We calculate the electron affinity, mean nearest-neighbour distance, minimum direct gap and ionisation energy of 10 films with (11-20) faces that contain fluorine with PBEsol, using the unnamed plane-wave code, and collect the results in the table below.

| crystal | crystal structure | film | electron affinity (eV) | mean nearest-neighbour distance (Å) | minimum direct gap (eV) | ionisation energy (eV) |
|---|---|---|---|---|---|---|
| RbSbF6(11-20) | R-3 | 11.6 Å | 4.51 | 2.0320 | 5.13 | 9.640 |
| InF3(11-20) | R-3c | 13.5 Å | 6.73 | 2.0457 | 2.86 | 9.590 |
| BaNiF6(11-20) | R-3m | 3.7 Å | 6.72 | 1.9011 | 1.40 | 8.031 |
| KYF4(11-20) | R-3m | 8.1 Å | 1.13 | 2.2367 | 6.52 | 7.650 |
| Ca6Zn4S5F10(11-20) | – | 10 Å, Zn at the surface | 3.96 | 2.1524 | 2.56 | 6.481 |
| RbSrCO3F(11-20) | P-6m2 | 10.5 Å | 1.60 | 1.8386 | 3.75 | 5.355 |
| Rb3Sr3C3S2O7F3(11-20) | – | 8 Å, S at the surface | 2.12 | 1.8745 | 3.17 | 5.236 |
| Ca6Pb4S5F10(11-20) | – | 10 Å, Pb at the surface | 2.77 | 2.3742 | 2.31 | 5.026 |
| Ca2SF2(11-20) | – | 10 Å, Ca at the surface | 1.52 | 2.3673 | 3.12 | 4.635 |
| Sr4Ca6S5F10(11-20) | – | 10 Å, Sr at the surface | 1.23 | 2.4253 | 2.88 | 4.050 |

In general, a larger electron affinity goes with a higher ionisation energy in this table. Compare Ca6Pb4S5F10(11-20) and KYF4(11-20): the electron affinity is 2.77 eV for Ca6Pb4S5F10(11-20) and 1.13 eV for KYF4(11-20), while the ionisation energy is 5.026 eV and 7.650 eV. So Ca6Pb4S5F10(11-20) has the larger electron affinity but a lower ionisation energy.